Below are band gap, ionisation energy and electron affinity of 8 films with (11-20) faces, calculated with r2SCAN using VASP 6.6.1. All structures had been relaxed with PBE before these runs.

| crystal | crystal structure | film | band gap (eV) | ionisation energy (eV) | electron affinity (eV) |
|---|---|---|---|---|---|
| Al2CS(11-20) | R3m | 8.6 Å | 0.88 | 4.735 | 3.86 |
| CrAuS2(11-20) | R-3m | 7.1 Å | 0.67 | 5.648 | 4.98 |
| Be3Se2O(11-20) | – | 11 Å, O at the surface | 3.76 | 5.379 | 1.62 |
| ScTlS2(11-20) | P6_3/mmc | 9.5 Å | 1.76 | 4.441 | 2.68 |
| Al2PN(11-20) | P3m1 | 8.7 Å | 1.53 | 5.272 | 3.74 |
| ScInN2(11-20) | R-3m | 9.9 Å | 0.64 | 4.397 | 3.76 |
| AlInSbP(11-20) | P3m1 | 4.3 Å | 1.99 | 5.622 | 3.63 |
| Cd2SeS(11-20) | R-3m | 4.0 Å | 1.38 | 5.595 | 4.21 |

A larger band gap usually goes with a smaller electron affinity. Cd2SeS(11-20) breaks the pattern relative to ScInN2(11-20), with a larger band gap (1.38 eV vs 0.64 eV) but a larger electron affinity (4.21 eV vs 3.76 eV).